**Summary of gap between filled and empty levels and maximum atomic spin moment for point defects in crystals that contain nitrogen**

The table lists the gap between filled and empty levels and maximum atomic spin moment of 13 point defects in crystals that contain nitrogen, calculated with PBE in VASP 6.6.1. The geometries used here came from an earlier relaxation with r2SCAN.

```
crystal,crystal structure,defect,gap between filled and empty levels (eV),max. spin moment of an atom (μB)
Si5GeN8,Pm,20% Ga,0.000,0.31
Sc2GaIn2N5,Cm,"N vacancy (site 2 of 5), cell of 29 atoms",0.000,0.10
Hf3Ge3N8,Imm2,12.5% C,0.000,0.27
Si2GeN4,P1,"Si vacancy (site 8 of 8), cell of 27 atoms",0.039,0.64
Al2InN3,Cm,"far pair of C dopants, cell of 36 atoms",0.040,0.30
ScN,zinc blende,"Pb-doped, cell of 32 atoms",0.098,0.12
Ga3AlN4,P3m1,"Al vacancy, cell of 31 atoms",0.110,0.50
AlN,wurtzite,"Al interstitial, cell of 49 atoms",0.124,0.04
ScAlN2,Pna2_1,"Al vacancy, cell of 31 atoms",0.270,0.42
Li4HN,I4_1/a,"Si-doped, cell of 60 atoms",0.371,0.19
ScAl2N3,P6_3mc,4.17% C,0.429,0.32
Ge3N4,I-43d,"C-doped, cell of 28 atoms",0.872,0.37
KCSN,Pbcm,"O-doped, cell of 32 atoms",1.130,0.27
```

We saw no clear link between the maximum atomic spin moment and the gap between filled and empty levels of these crystals.